The table gives maximum atomic spin moments of 20 crystals that contain palladium. These are calculated values, obtained with AM05 in VASP 6.6.1. Structures were not relaxed in these runs. They had been relaxed earlier with PBEsol. Mean atomic mass comes from the chemical formula, not from the calculations.

| crystal | structure | max. spin moment of an atom (μB) | mean atomic mass (u) |
|---|---|---|---|
| Pd2IrRuGe2 | P4/nmm | 0.40 | 108.6 |
| MnFePdPt | Cmmm | 3.49 | 103.1 |
| Mn2PdPt | F-43m | 3.61 | 102.8 |
| CoPd2IrGe2 | P4/nmm | 0.22 | 101.5 |
| Fe12PdPt3 | I4/mmm | 2.61 | 85.1 |
| CoPd | CsCl type | 1.95 | 82.7 |
| CoNiPd2 | P3m1 | 1.90 | 82.6 |
| Fe4CoPd5 | P4/mmm | 2.87 | 81.4 |
| CoNi2Pd2 | R3m | 1.82 | 77.8 |
| Fe9Pd2Pt | P4/mmm | 2.67 | 75.9 |
| MnFeCo3Pd3 | P2/m | 3.35 | 75.9 |
| Mn3FeNiPd3 | Imm2 | 3.66 | 74.8 |
| FeCoNiPd | P2/m | 2.81 | 70.0 |
| CoPdSiGe | P4mm | 0.10 | 66.5 |
| Ti2CoPd | Pmma | 0.00 | 65.3 |
| Fe9CoPd2 | P4/mmm | 2.81 | 64.5 |
| Fe9NiPd2 | P4/mmm | 2.80 | 64.5 |
| MnFe4Co6Ni4Pd | Fmmm | 2.99 | 60.8 |
| CoPdB | Ima2 | 0.64 | 58.7 |
| CrPdO2 | C2/m | 2.52 | 47.6 |

In this table the mean atomic mass and the maximum atomic spin moment show no clear relation. The mean atomic mass of Ti2CoPd is 65.3 u, close to the 64.5 u of Fe9NiPd2. The maximum atomic spin moment is not close: 0.00 μB for Ti2CoPd, 2.80 μB for Fe9NiPd2.